Young's modulus, transverse speed of sound and volume per atom of crystals of space group Immm that contain platinum

This page collects calculated Young's modulus, transverse speed of sound and volume per atom for 9 crystals of space group Immm that contain platinum. The calculations used MACE-MPA-0 in MACE.

| crystal | Young's modulus (GPa) | transverse speed of sound (km/s) | volume per atom (Å³) |
|---|---|---|---|
| Co5NiPt2 | 289.1 | 3.0 | 12.38 |
| Nb2PtSi2 | 262.1 | 3.2 | 15.19 |
| MnCo5NiPt | 255.4 | 3.1 | 11.87 |
| MnFeNi5Pt | 253.1 | 3.1 | 11.98 |
| CoNi5Pt2 | 252.2 | 2.8 | 12.36 |
| Fe3Pt2 | 186.0 | 2.3 | 13.70 |
| Cu4Pt | 148.3 | 2.2 | 12.82 |
| Li2PtO2 | 116.2 | 2.5 | 10.93 |
| CoPt2Si6 | 83.6 | 2.0 | 15.24 |

- Crystals with a higher Young's modulus mostly have a higher transverse speed of sound as well.
- An example against the trend: Co5NiPt2 has a Young's modulus of 289.1 GPa, MnCo5NiPt one of 255.4 GPa. The transverse speed of sound of Co5NiPt2 is 3.0 km/s, which is lower than 3.1 km/s for MnCo5NiPt.
- 4 crystals in the table contain nickel. Their mean transverse speed of sound is 3.0 km/s, compared with 2.4 km/s for the remaining ones.
- The highest transverse speed of sound in the table belongs to Nb2PtSi2, at 3.2 km/s. The lowest belongs to CoPt2Si6, at 2.0 km/s.